The band gap and effective hole mass listed here for 6 crystals that contain sulfur are calculated values (LDA (VWN), FLEUR). All crystal structures had been relaxed with PBE+D3(BJ) before these calculations. The mean atomic mass is taken from the formula, not computed.

| crystal | structure | mean atomic mass (u) | band gap (eV) | hole mass (mₑ) |
|---|---|---|---|---|
| Sb2Te2S | R3m | 106 | 0.4 | 0.228 |
| Ga4Te3S | P3m1 | 87 | 0.3 | 0.286 |
| In2SeS | P-3m1 | 85 | 0.3 | 0.118 |
| WS2 | R3m | 83 | 0.8 | 0.620 |
| WS2 | P6_3/mmc | 83 | 0.8 | 0.630 |
| Ga3InSeS3 | P3m1 | 62 | 0.9 | 0.285 |

On the whole, the band gap is smaller for crystals whose mean atomic mass is higher. Not every pair fits. Although the mean atomic mass of Sb2Te2S is higher than that of In2SeS (106 u, 85 u), its band gap, 0.4 eV, is larger than the 0.3 eV of In2SeS.